## Computed volume per atom, longitudinal speed of sound and band gap of crystals that contain tellurium

We compute the volume per atom, longitudinal speed of sound and band gap of 12 crystals that contain tellurium with WC, using GPAW, and collect the results in the table.

| crystal | volume per atom (Å³) | longitudinal speed of sound (km/s) | band gap (eV) |
|---|---|---|---|
| HgTe (wurtzite) | 34.7 | 2.749 | 0.000 |
| HgTe (zinc blende) | 34.6 | 2.767 | 0.000 |
| CdTe (wurtzite) | 33.9 | 3.209 | 0.687 |
| ZnTe (zinc blende) | 27.8 | 3.809 | 1.238 |
| ZnTe (wurtzite) | 27.8 | 3.789 | 1.274 |
| SrTe (rock salt) | 36.1 | 3.631 | 1.585 |
| Sr2TeSe (P4/mmm) | 33.1 | 3.911 | 1.752 |
| AlGaTeSeS (Cc) | 26.6 | 3.435 | 1.795 |
| BeTe (wurtzite) | 22.1 | 4.712 | 2.115 |
| MgTe (zinc blende) | 33.4 | 3.697 | 2.347 |
| MgTe (wurtzite) | 33.3 | 3.675 | 2.395 |
| Al2TeSeS (Cc) | 26.3 | 3.702 | 2.448 |

Where the longitudinal speed of sound is higher, the volume per atom is usually smaller. Sr2TeSe and AlGaTeSeS run against this tendency: Sr2TeSe has the higher longitudinal speed of sound of the two (3.911 km/s against 3.435 km/s), yet its volume per atom, 33.1 Å³, is larger than that of AlGaTeSeS, 26.6 Å³.